Crystals that contain iodine: longitudinal speed of sound, transverse speed of sound and mean nearest-neighbour distance

The following table holds 15 crystals that contain iodine. For each of them the longitudinal speed of sound, transverse speed of sound and mean nearest-neighbour distance were calculated with MACE-MPA-0, and the program used was MACE 0.3.16.

```
crystal      structure  longitudinal speed of sound (km/s)  transverse speed of sound (km/s)  mean nearest-neighbour distance (Å)
Y3C2I            P-3m1                                 5.0                             2.791                                2.625
Sr2AgIO6         Fm-3m                                 4.8                             2.313                                2.162
Na3IO            Pm-3m                                 4.6                             2.843                                2.575
Th2SbIO2          P4mm                                 4.5                             2.496                                2.700
CaZrPI             R3m                                 4.0                             2.290                                2.782
LiCrAsI           P3m1                                 3.4                             1.784                                2.696
NaYBiI          P4/mmm                                 3.2                             1.776                                3.168
CuI        zinc blende                                 3.2                             1.566                                2.635
Li4I3Br          Pm-3m                                 3.1                             1.824                                2.968
Cd2AsI            R-3m                                 2.7                             0.981                                2.928
Ag3I2Br          P-3m1                                 2.7                             1.150                                3.015
CsSnI2Br        P4/mmm                                 2.6                             1.409                                3.296
Cs2AlAuI6       P4/mmm                                 2.4                             1.292                                3.092
KTlI2           P4/mmm                                 2.1                             1.134                                3.739
CsIBr2            R-3m                                 2.0                             0.962                                2.998
```

As a rule of thumb, a larger mean nearest-neighbour distance goes with a lower longitudinal speed of sound in this table, with some exceptions. One exception: NaYBiI has a larger mean nearest-neighbour distance than Cd2AsI (3.168 Å against 2.928 Å), while its longitudinal speed of sound is higher (3.2 km/s against 2.7 km/s). The mean nearest-neighbour distance is largest for KTlI2, at 3.739 Å, and smallest for Sr2AgIO6, at 2.162 Å. Take Y3C2I and CuI: their mean nearest-neighbour distances (2.625 Å and 2.635 Å) are close, while their longitudinal speeds of sound (5.0 km/s and 3.2 km/s) are clearly apart.